# Crystals of space group C222 and their calculated band gaps

We consider 8 crystals of space group C222. Their band gaps, given in the table, are results of rSCAN calculations carried out in VASP. Before these calculations, the structures were relaxed with a different method, PBEsol. The mean atomic mass is given for reference. It is determined by the formula rather than by the calculations.

| crystal | band gap (eV) | mean atomic mass (u) |
|---|---|---|
| AuPdSn8 | 0.00 | 125.3 |
| Sc2NbVGa4Sb4 | 0.00 | 83.3 |
| Sc2NbVAl4Sb4 | 0.00 | 69.1 |
| Sc2GeSnSb2S8 | 0.28 | 55.8 |
| Rb3Ga4TlTe4Se4 | 1.59 | 97.9 |
| Si2SnO6 | 3.87 | 30.1 |
| ZrHf2O6 | 5.00 | 60.5 |
| ZrSi2O6 | 5.56 | 27.0 |

In most cases, the crystals whose mean atomic mass is higher are those whose band gap is smaller. The tendency does not hold in every case. Compare Rb3Ga4TlTe4Se4 and Sc2NbVAl4Sb4: the former has the higher mean atomic mass (97.9 u against 69.1 u), but its band gap is larger (1.59 eV against 0.00 eV).